Calculated electron affinity, layer spacing and ionisation energy of sheets that contain sulfur

What follows is a table of 16 sheets that contain sulfur with their electron affinity, layer spacing and ionisation energy, each value calculated with PBE+D3(BJ) in VASP 6.6.1.

```
crystal                            form  electron affinity (eV)  layer spacing (Å)  ionisation energy (eV)
In2S3                          3 layers                   5.969              8.963                     6.7
ZrSnS4                         2 layers                   6.324              5.795                     6.5
ZrS2             turned 180°, S over Zr                   5.362              5.821                     6.4
HgSbS3                         2 layers                   5.076              6.985                     6.1
Bi2S3       parallel, S over a deeper S                   5.303              9.178                     6.0
Hf2SeS3                        2 layers                   5.155              5.896                     5.9
InS                            4 layers                   4.813              8.036                     5.9
HfS3                           3 layers                   4.837              8.805                     5.9
GaInSeS                        2 layers                   4.635              8.005                     5.8
ZrHf2Se3S3                     2 layers                   5.163              5.973                     5.7
GaIn2Se2S                      2 layers                   4.658              8.153                     5.7
Cu2WS4                         2 layers                   4.161              4.958                     5.7
Hf2Se3S                        2 layers                   5.081              6.052                     5.6
WS2                  parallel, S over S                   3.817              6.682                     5.5
MoS2             turned 180°, S over Mo                   4.191              6.062                     5.4
LaBiS2O                        2 layers                   4.497             13.913                     5.2
```

Sorting the table by electron affinity does not bring the layer spacing into any recognisable order. No crystal in the table has a layer spacing above that of LaBiS2O, which is 13.913 Å, or below that of Cu2WS4, which is 4.958 Å.